**Worked example: change in volume per atom, distance to the site's neighbours and density of states near the Fermi level of point defects in crystals that contain titanium**

Using the unnamed code at the r2SCAN level, we computed the change in volume per atom, distance to the site's neighbours and density of states near the Fermi level of 14 point defects in crystals that contain titanium. The table collects these results.

```
crystal,crystal structure,defect,change in volume (%),mean distance to neighbours (Å),DOS within 0.4 eV of the Fermi level (states/eV per atom)
TiN,rock salt,"C-doped, cell of 32 atoms",0.385,2.10,0.393
Hf2TiNbC4,C2/m,"B-doped, cell of 32 atoms",0.633,2.30,0.208
Ti2AlN,P6_3/mmc,"Se-doped, cell of 32 atoms",4.502,2.32,0.448
Zr2HfTi2N5,Cm,"O-doped, cell of 30 atoms",0.090,2.33,0.367
TiTaNb2N4,P3m1,"Bi-doped, cell of 32 atoms",3.010,2.39,0.306
TiS,WC type,"V-doped, cell of 36 atoms",-0.610,2.45,0.314
Zr2HfTiN4,P2/m,12.5% S,6.835,2.47,0.322
Zr2HfTi3N6,Cm,16.7% S,9.668,2.48,0.398
Ti2Cu,I4/mmm,11.1% Ni,-0.573,2.75,0.646
Ti3Se4,P6_3/m,"Te-doped, cell of 28 atoms",1.190,2.75,0.601
TiAl3,I4/mmm,25% V,-1.774,2.76,0.379
Ti,hcp,"Ru-doped, cell of 36 atoms",-0.956,2.86,1.198
Ti3In,P6_3/mmc,"Zn-doped, cell of 24 atoms",-1.585,2.88,1.157
Ti3AlC,Pm-3m,"Zn-doped, cell of 40 atoms",-0.169,2.94,0.612
```

No crystal in the table exceeds Ru-doped Ti in density of states near the Fermi level (1.198 states/eV per atom), and none falls below B-doped Hf2TiNbC4 (0.208 states/eV per atom). Crystals with a larger distance to the site's neighbours mostly have a higher density of states near the Fermi level as well, although this is a tendency rather than a strict rule. Bi-doped TiTaNb2N4 and C-doped TiN go against this. The distance to the site's neighbours is larger for Bi-doped TiTaNb2N4 (2.39 Å) than for C-doped TiN (2.10 Å), whereas the density of states near the Fermi level of Bi-doped TiTaNb2N4, 0.306 states/eV per atom, is lower than that of C-doped TiN, 0.393 states/eV per atom. The 4 crystals that contain hafnium have a mean density of states near the Fermi level of 0.324 states/eV per atom, the others one of 0.605 states/eV per atom.